We ran rev-vdW-DF2 calculations in VASP on 8 crystals that contain bromine and collected their shear modulus and minimum optical phonon frequency in the table below.

```
crystal            shear modulus (GPa)  min. optical phonon at Γ (cm⁻¹)
La2GeBr2 (R-3m)                   14.2                            65.79
MnBr2 (CdI2 type)                 11.3                            86.02
GaSBr (Pmmn)                      20.1                           -51.64
NiBr2 (R-3m)                      14.6                           102.91
Sn2AsBr (Pmn2_1)                  14.7                            30.29
SnPbBr4 (R-3m)                     7.0                            16.10
FeBr2 (CdI2 type)                 12.8                            91.94
NiBr2 (CdI2 type)                 14.9                           104.50
```

The highest shear modulus belongs to GaSBr, with 20.1 GPa, and the lowest shear modulus to SnPbBr4, with 7.0 GPa. Plotting the minimum optical phonon frequency against the shear modulus for this set gives no clear pattern. For NiBr2 (R-3m) the shear modulus is 14.6 GPa and the minimum optical phonon frequency is 102.91 cm⁻¹. For Sn2AsBr the shear modulus is almost the same, 14.7 GPa, but the minimum optical phonon frequency is 30.29 cm⁻¹. Read the minus signs in the frequency column as imaginary frequencies. A structure that shows one is not stable in this form, however reasonable it looks otherwise.